Crystals of three elements: density and volume per atom

Here are 12 crystals of three elements. The columns show density and volume per atom. These are calculated values. The method is SCAN, and the program is VASP 6.6.1. The atomic mass values are not results of the calculations. They follow from the composition in the formula.

```json
[
  {"crystal": "Co3NiSi8", "structure": "Pm-3m", "mean atomic mass (u)": 38, "density (g/cm³)": 5.10, "volume per atom (Å³)": 12.484},
  {"crystal": "NbAl5Ni4", "structure": "P4/mmm", "mean atomic mass (u)": 46, "density (g/cm³)": 6.11, "volume per atom (Å³)": 12.564},
  {"crystal": "Ni3Pb2S2", "structure": "R-3m", "mean atomic mass (u)": 94, "density (g/cm³)": 8.84, "volume per atom (Å³)": 17.564},
  {"crystal": "MgBeC4", "structure": "Cmmm", "mean atomic mass (u)": 14, "density (g/cm³)": 2.01, "volume per atom (Å³)": 11.204},
  {"crystal": "Li2PbO2", "structure": "C2/c", "mean atomic mass (u)": 51, "density (g/cm³)": 5.93, "volume per atom (Å³)": 14.180},
  {"crystal": "NbAg3Se4", "structure": "P-43m", "mean atomic mass (u)": 92, "density (g/cm³)": 5.25, "volume per atom (Å³)": 28.971},
  {"crystal": "Sc2GeSe", "structure": "R-3m", "mean atomic mass (u)": 60, "density (g/cm³)": 4.82, "volume per atom (Å³)": 20.802},
  {"crystal": "K4ZnP2", "structure": "R-3m", "mean atomic mass (u)": 41, "density (g/cm³)": 1.99, "volume per atom (Å³)": 33.767},
  {"crystal": "Li6SeC", "structure": "P-6m2", "mean atomic mass (u)": 17, "density (g/cm³)": 2.08, "volume per atom (Å³)": 13.231},
  {"crystal": "KNbSe3", "structure": "cubic perovskite", "mean atomic mass (u)": 74, "density (g/cm³)": 4.65, "volume per atom (Å³)": 26.334},
  {"crystal": "V2W3N5", "structure": "P-6m2", "mean atomic mass (u)": 72, "density (g/cm³)": 12.62, "volume per atom (Å³)": 9.521},
  {"crystal": "YPtSn", "structure": "half-Heusler", "mean atomic mass (u)": 134, "density (g/cm³)": 9.42, "volume per atom (Å³)": 23.654}
]
```

A higher mean atomic mass mostly goes with a higher density. The link is not strict. An exception is KNbSe3 compared with NbAl5Ni4. Its mean atomic mass is higher: 74 u versus 46 u. Its density is lower: 4.65 g/cm³ versus 6.11 g/cm³. The atoms of KNbSe3 are heavier than those of NbAl5Ni4. Still, KNbSe3 is less dense. Its volume per atom is 26.334 Å³. For NbAl5Ni4 it is 12.564 Å³. Density is mean atomic mass divided by volume per atom. So this difference in volume explains the result.